**Worked example with films that contain cobalt and their density of states near the Fermi level and net spin moment per atom**

Each row of the table below is one of 7 films that contain cobalt. The columns give the density of states near the Fermi level and net spin moment per atom, which we calculated with PW91 in GPAW 26.7.0. All structures had been relaxed with PBE before we ran the calculations described here.

```
crystal          crystal structure                     film  DOS within 0.2 eV of the Fermi level (states/eV per atom)  net moment per atom (μB)
Ti3CoO2(10-10)                   –  10 Å, Co at the surface                                                      0.397                      0.15
Co2Ni2AuPt(001)                  –  13 Å, Au at the surface                                                      1.294                      0.89
CoNiPt(001)                      –  13 Å, Pt at the surface                                                      1.243                      0.98
Co2Cu(100)                  I4/mmm                    6.4 Å                                                      0.903                      1.15
Co5Pt2(111)                      –  14 Å, Pt at the surface                                                      1.041                      1.27
Co3Ir(110)                  Cmc2_1                    4.4 Å                                                      1.315                      1.69
FeCo(100)                     C2/m                    4.2 Å                                                      1.490                      2.35
```

The highest density of states near the Fermi level in the table belonged to FeCo(100), with 1.490 states/eV per atom, and the lowest to Ti3CoO2(10-10), with 0.397 states/eV per atom. As a rule, a higher density of states near the Fermi level went along with a larger net spin moment per atom in this table. The rule was a tendency, and it had exceptions. Not all crystals followed this. Compared with Co2Cu(100), Co2Ni2AuPt(001) had a higher density of states near the Fermi level, 1.294 states/eV per atom against 0.903 states/eV per atom, and still a smaller net spin moment per atom, 0.89 μB against 1.15 μB.